A look at the Poisson's ratio, bulk modulus and shear modulus of crystals that contain nitrogen

What follows is a table of Poisson's ratio, bulk modulus and shear modulus for 9 crystals that contain nitrogen, all of it calculated with MACE-MPA-0 in MACE.

| crystal | structure | Poisson's ratio | bulk modulus (GPa) | shear modulus (GPa) |
|---|---|---|---|---|
| Mg2Sc6N | Fm-3m | 0.32 | 64 | 26.00 |
| GaN | rock salt | 0.26 | 202 | 113.53 |
| HfNbN2 | Pmmn | 0.27 | 310 | 166.36 |
| ScAlGaIn3N6 | Cm | 0.30 | 124 | 56.61 |
| YScC3N6 | Cm | 0.34 | 116 | 41.67 |
| CrWN | P4/nmm | 0.36 | 236 | 73.19 |
| Ti2MoN3 | Immm | 0.33 | 291 | 112.37 |
| YSc4GaN6 | P2/c | 0.24 | 175 | 110.07 |
| ZrHf2TiN4 | C2/m | 0.28 | 261 | 133.98 |

Crystals with a higher shear modulus mostly turn out to have a higher bulk modulus as well. The tendency does not hold for GaN compared with CrWN. Although the shear modulus of GaN is higher (113.53 GPa against 73.19 GPa), its bulk modulus, 202 GPa, is lower than the 236 GPa of CrWN. HfNbN2 has the highest bulk modulus here (310 GPa), while Mg2Sc6N sits at the other end with 64 GPa.